We report the density and lattice parameter a of 13 crystals with the cubic perovskite structure that contain oxygen, calculated at the PET-OMat-S level with UPET. Values of the mean atomic mass are derived from the formula rather than from the calculations.

```json
[
  {"crystal": "SmAuO3", "density (g/cm³)": 9.334, "a (Å)": 4.13, "mean atomic mass (u)": 79.1},
  {"crystal": "BaTaO3", "density (g/cm³)": 8.653, "a (Å)": 4.13, "mean atomic mass (u)": 73.3},
  {"crystal": "CsTaO3", "density (g/cm³)": 8.457, "a (Å)": 4.14, "mean atomic mass (u)": 72.4},
  {"crystal": "RuBiO3", "density (g/cm³)": 9.456, "a (Å)": 3.98, "mean atomic mass (u)": 71.6},
  {"crystal": "SmAgO3", "density (g/cm³)": 7.634, "a (Å)": 4.05, "mean atomic mass (u)": 61.2},
  {"crystal": "AlBiO3", "density (g/cm³)": 8.666, "a (Å)": 3.79, "mean atomic mass (u)": 56.8},
  {"crystal": "BaNbO3", "density (g/cm³)": 6.455, "a (Å)": 4.15, "mean atomic mass (u)": 55.6},
  {"crystal": "AgSbO3", "density (g/cm³)": 7.256, "a (Å)": 3.99, "mean atomic mass (u)": 55.5},
  {"crystal": "SmCuO3", "density (g/cm³)": 7.853, "a (Å)": 3.81, "mean atomic mass (u)": 52.4},
  {"crystal": "LaNiO3", "density (g/cm³)": 7.091, "a (Å)": 3.86, "mean atomic mass (u)": 49.1},
  {"crystal": "ZrGeO3", "density (g/cm³)": 4.983, "a (Å)": 4.13, "mean atomic mass (u)": 42.4},
  {"crystal": "CdTiO3", "density (g/cm³)": 5.883, "a (Å)": 3.89, "mean atomic mass (u)": 41.7},
  {"crystal": "CaMoO3", "density (g/cm³)": 4.704, "a (Å)": 4.02, "mean atomic mass (u)": 36.8}
]
```

In broad terms, the mean atomic mass tends to be higher where the density is higher. Comparing RuBiO3 with BaTaO3 illustrates a departure from the trend. With a density of 9.456 g/cm³ against 8.653 g/cm³, RuBiO3 might be expected to follow the pattern, yet its mean atomic mass of 71.6 u is lower than the 73.3 u found for BaTaO3. The atoms of BaTaO3 take up more room than those of RuBiO3 (14.057 Å³ against 12.576 Å³ per atom), and this accounts for its lower density in spite of their greater mass. The highest density in the table belongs to RuBiO3 (9.456 g/cm³), and the lowest to CaMoO3 (4.704 g/cm³). No steady trend in the density is found for SmCuO3 7.853 g/cm³, SmAgO3 7.634 g/cm³, SmAuO3 9.334 g/cm³, whose members differ by one element from the same group.